Table of Poisson's ratio, Debye temperature and shear modulus for crystals of space group Cmmm

For 11 crystals of space group Cmmm, the table gives the Poisson's ratio, Debye temperature and shear modulus as calculated with PBEsol in the unnamed code.

| crystal | Poisson's ratio | elastic Debye temperature (K) | shear modulus (GPa) |
|---|---|---|---|
| Hf3NbN4 | 0.2561 | 541.76 | 170.38 |
| AlRe2B2 | 0.3049 | 482.14 | 133.98 |
| NbMo3 | 0.3118 | 439.15 | 109.50 |
| NbWMo2 | 0.3066 | 409.84 | 117.34 |
| AlMoO4 | 0.2608 | 794.39 | 139.12 |
| Co2IrSn3 | 0.2785 | 353.12 | 80.49 |
| V4C3 | 0.2275 | 841.26 | 173.82 |
| In3Ni2Cu | 0.3130 | 305.78 | 47.54 |
| Ta2S5 | 0.3017 | 308.90 | 37.12 |
| VMoGe4 | 0.1893 | 528.82 | 128.57 |
| TaW3 | 0.3045 | 347.64 | 131.48 |

The table shows a tendency for Debye temperature and shear modulus to rise together. The tendency does not hold for NbMo3 and TaW3. With 439.15 K against 347.64 K, NbMo3 has the higher Debye temperature, yet its shear modulus (109.50 GPa) is lower than that of TaW3 (131.48 GPa). At the top of the range for shear modulus stands V4C3 with 173.82 GPa. At the bottom stands Ta2S5 with 37.12 GPa.